Calculations with SevenNet-0, performed in SevenNet, provide the mean nearest-neighbour distance, formation energy, elastic constant C33 and bulk modulus of the 17 crystals of four elements shown below.

```
crystal             mean nearest-neighbour distance (Å)  formation energy (eV/atom)  C33 (GPa)  bulk modulus (GPa)
RbNaBeF4 (P6_3)                                    1.85                      -3.008         46                23.3
YScAl2O6 (P-3m1)                                   1.94                      -3.266        287               180.6
TiVCr2C2 (P4mm)                                    1.95                      -0.519        399               304.3
Si4GeSnC4 (P3m1)                                   1.97                       0.221        262               146.4
HfZn2PbO6 (R3)                                     2.04                      -1.846        193               140.8
La2ScTiO6 (P4/mmm)                                 2.15                      -3.299        247               155.4
TiTaPb2O6 (P4/mmm)                                 2.15                      -2.243        258               163.9
Ba3HfTi2O9 (P-3m1)                                 2.19                      -3.221        293               160.7
Mg2SiSnP4 (I-4)                                    2.38                      -0.379         82                64.5
Li2Fe2AsP (P4mm)                                   2.39                      -0.580         67                58.8
MgZnSeS (P3m1)                                     2.42                      -1.026         89                53.9
ScGa2InS6 (R3)                                     2.46                      -0.822        105                74.5
Mn2Fe3Ni4Pd (P4mm)                                 2.48                       0.043        255               134.0
LaNbInC (P6_3mc)                                   2.53                      -0.333        175                78.6
Ti6GaBSb (P-6)                                     2.55                      -0.563        164               135.5
CoCuPtRu (P4mm)                                    2.55                       0.064        257               220.7
Co3Ru3WMo (P-6m2)                                  2.64                      -0.045        345               247.5
```

The highest bulk modulus belongs to TiVCr2C2 (304.3 GPa), the lowest to RbNaBeF4 (23.3 GPa). In most cases, a crystal with a higher elastic constant C33 than another also has the higher bulk modulus of the two. Compared with CoCuPtRu, Ba3HfTi2O9 has a higher elastic constant C33 (293 GPa versus 257 GPa) but a lower bulk modulus (160.7 GPa versus 220.7 GPa), contrary to the general pattern. In the case of Mn2Fe3Ni4Pd and HfZn2PbO6, too, the expected relation does not hold. The elastic constant C33 of Mn2Fe3Ni4Pd is higher (255 GPa versus 193 GPa for HfZn2PbO6), but the bulk modulus of Mn2Fe3Ni4Pd is lower (134.0 GPa versus 140.8 GPa). For the 5 crystals that contain titanium, the mean bulk modulus comes to 184.0 GPa, whereas the other crystals average 118.6 GPa.